# Crystals of space group P3m1 that contain sulfur: calculated lattice parameter a, density of states near the Fermi level and formation energy

Listed below are 10 crystals of space group P3m1 that contain sulfur together with their lattice parameter a, density of states near the Fermi level and formation energy, as calculated with PBE+D3(BJ) in VASP 6.6.1.

| crystal | a (Å) | DOS within 0.2 eV of the Fermi level (states/eV per atom) | formation energy (eV/atom) |
|---|---|---|---|
| TaReTe2S2 | 3.4024 | 0.88 | −0.41 |
| NbSbS4 | 3.4947 | 0.61 | −0.62 |
| ZrWTeS3 | 3.3149 | 0.61 | −0.91 |
| ReWTe3S | 3.3517 | 0.51 | −0.10 |
| VWTeS3 | 3.2424 | 0.42 | −0.71 |
| WSnSe3S | 3.4325 | 0.36 | −0.28 |
| VWTe2S2 | 3.3288 | 0.28 | −0.55 |
| ZrTi2Se3S3 | 3.5128 | 0.23 | −1.32 |
| HfWSeS3 | 3.3466 | 0.15 | −1.03 |
| W2SnS6 | 3.2934 | 0.07 | −0.61 |

In this table, the density of states near the Fermi level and the lattice parameter a show no clear relation to each other. Of the crystals in the table, ZrTi2Se3S3 has the largest lattice parameter a, at 3.5128 Å, and VWTeS3 the smallest, at 3.2424 Å. Averaged over the 7 crystals that contain tungsten, the lattice parameter a is 3.3300 Å, compared with 3.4700 Å for the remaining ones.

These results say nothing about whether the crystals can all be made. Some of them exist only on paper.